Volume per atom and density of selected crystals of space group C2/m

Using the unnamed code at the r2SCAN+D4 level, the volume per atom and density were obtained for 17 crystals of space group C2/m. They are listed below.

| crystal | volume per atom (Å³) | density (g/cm³) |
|---|---|---|
| Bi8TeSe3O8 | 18.83 | 9.5 |
| Bi8Te3SeO8 | 19.69 | 9.5 |
| ZnCd3O4 | 12.07 | 8.0 |
| InBiTe3 | 33.53 | 7.0 |
| Ga3AlN4 | 9.01 | 6.7 |
| MgZn4O5 | 9.55 | 6.4 |
| As2Te3 | 29.47 | 6.0 |
| InSe | 27.25 | 5.9 |
| Sb4Te3S3 | 29.50 | 5.4 |
| Ba2Cu2O3 | 20.89 | 5.1 |
| InS | 23.92 | 5.1 |
| Na2In3AgS6 | 20.29 | 4.7 |
| Na2Al3AgO6 | 9.76 | 4.7 |
| Li3Al2GaO6 | 8.19 | 4.1 |
| As2S3 | 22.02 | 3.7 |
| AlSe | 26.70 | 3.3 |
| AlCl3 | 22.37 | 2.5 |

InBiTe3 has the largest volume per atom in the table (33.53 Å³) and Li3Al2GaO6 the smallest (8.19 Å³). The density and the volume per atom appear unrelated for these crystals.

To obtain the density, divide the mean atomic mass (in u) by the volume per atom (in Å³) and multiply by 1.6605 to convert to g/cm³. Crystals that contain oxygen (7 of them) have an average volume per atom of 14.14 Å³, and the others one of 24.41 Å³.